We look at 20 crystals of four elements. The table gives their effective hole mass and band gap. The values were calculated in VASP 6.6.1 with TASK. Before these calculations, the structures had been relaxed with r2SCAN.

| crystal | structure | hole mass (mₑ) | band gap (eV) |
|---|---|---|---|
| AlIn5As3P3 | P3m1 | 0.2 | 1.4 |
| AlGa4In3As8 | Pm | 0.2 | 0.8 |
| YV2InO8 | I-4 | 2.5 | 2.9 |
| YV2GaO8 | I-4 | 1.9 | 2.7 |
| Al3GaSb3P | R3m | 0.2 | 1.2 |
| AlGa5As2P4 | P3m1 | 0.2 | 1.1 |
| BaCaW2S8 | I-4 | 1.5 | 1.9 |
| Sc2AlIn2N5 | R3m | 0.6 | 1.8 |
| Al2InAsP2 | Cm | 0.3 | 2.4 |
| Cd2SiGeP4 | I-4 | 0.3 | 2.0 |
| AlIn5As2P4 | P3m1 | 0.2 | 0.8 |
| ZnSiSbAs | I2_12_12_1 | 0.2 | 1.2 |
| AlGa2InSb4 | P3m1 | 0.1 | 0.6 |
| Mg2AlAgTe4 | I-42m | 0.7 | 3.3 |
| Al3CuP2Se2 | P-4m2 | 0.9 | 1.5 |
| Al2GaSbAs2 | P3m1 | 0.2 | 0.8 |
| GaSnBO4 | Pnma | 1.8 | 4.4 |
| MnInAsSe | R3m | 0.2 | 1.1 |
| Al5Ga3Sb4As4 | Cm | 0.2 | 0.7 |
| MgInAsSe | R3m | 0.2 | 1.7 |

The band gap ranges from 0.6 eV for AlGa2InSb4 to 4.4 eV for GaSnBO4. The band gap and the effective hole mass mostly rise together. A crystal with a larger band gap usually has a larger effective hole mass. Al2InAsP2 has a larger band gap than Al3CuP2Se2 (2.4 eV against 1.5 eV). Yet its effective hole mass is smaller: 0.3 mₑ against 0.9 mₑ. Split the table in two. The 3 crystals that contain oxygen have a mean band gap of 3.3 eV. The rest have 1.4 eV.